# Calculated net spin moment per atom and band gap on the k-point mesh of crystals that contain silver

Calculations with PBE+U in VASP supply the net spin moment per atom and band gap on the k-point mesh of the 10 crystals that contain silver gathered in the following table. A gap below 0.1 eV counts as zero.

| crystal | structure | net moment per atom (μB) | gap on the k-point mesh (eV) |
|---|---|---|---|
| CrFeAgF6 | P4_2nm | 0.778 | 2.1 |
| ZnCrAg2F7 | Imma | 0.273 | 1.7 |
| Ni2AgBiO4 | C2/m | 0.250 | 1.6 |
| VAg3O4 | C2/c | 0.000 | 1.0 |
| CrAgMo3O8 | Cm | 0.692 | 0.9 |
| GdIn4AgAu | Pnma | 1.036 | 0.0 |
| VTlAg2F7 | Imma | 0.121 | 0.0 |
| Cr7AgO12 | Im-3 | 0.950 | 0.0 |
| MnAg8O6 | R-3 | 0.155 | 0.0 |
| KCrAgF6 | Imma | 0.222 | 0.0 |

Of the crystals listed, GdIn4AgAu has the largest net spin moment per atom, 1.036 μB, and VAg3O4 the smallest, 0.000 μB. In this table the band gap on the k-point mesh and the net spin moment per atom show no clear relation.